This table collects 9 point defects in crystals that contain nickel. Their defect formation energy and density of states near the Fermi level were calculated with the unnamed plane-wave code at the r2SCAN level.

| crystal | crystal structure | defect | defect formation energy (eV) | DOS within 0.4 eV of the Fermi level (states/eV per atom) |
|---|---|---|---|---|
| ScNi2 | cubic Laves | N interstitial, cell of 25 atoms | -0.09 | 0.66 |
| Ni4CuAuSn2 | R-3m | Ni-on-Sn antisite, cell of 32 atoms | 1.25 | 0.65 |
| Co5NiS8 | F-43m | Co vacancy (6-fold site), cell of 27 atoms | 2.55 | 0.57 |
| ZnNi2Ge | Heusler | Ge vacancy, cell of 31 atoms | 1.42 | 0.52 |
| ZrNi3 | P6_3/mmc | Ni vacancy, cell of 23 atoms | 1.62 | 0.38 |
| Co3NiSi4 | R3 | Si vacancy (next to 6 Co, 1 Ni and 6 Si), cell of 31 atoms | 1.32 | 0.32 |
| Co2NiSi6 | Immm | Si vacancy (4-fold site), cell of 35 atoms | 2.33 | 0.28 |
| NiSi2 | I4/mcm | C interstitial, +0.8% biaxial strain in the (001) plane, cell of 25 atoms | 1.68 | 0.27 |
| LiNiP2O7 | C2 | Li-on-P antisite, cell of 33 atoms | 8.36 | 0.10 |

At the upper end of the defect formation energy range is the Li-on-P antisite in LiNiP2O7, with 8.36 eV. At the lower end is the N interstitial in ScNi2, with -0.09 eV. On the whole, defect formation energy and density of states near the Fermi level move in opposite directions here: a higher defect formation energy usually comes with a lower density of states near the Fermi level. An example that goes the other way: the defect formation energy of the Co vacancy in Co5NiS8 (2.55 eV) is higher than that of the Si vacancy in Co3NiSi4 (1.32 eV), and still the Co vacancy in Co5NiS8 has a higher density of states near the Fermi level, 0.57 states/eV per atom compared with 0.32 states/eV per atom. All defects here carry no charge. Their energies refer to atoms exchanged with the pure elements.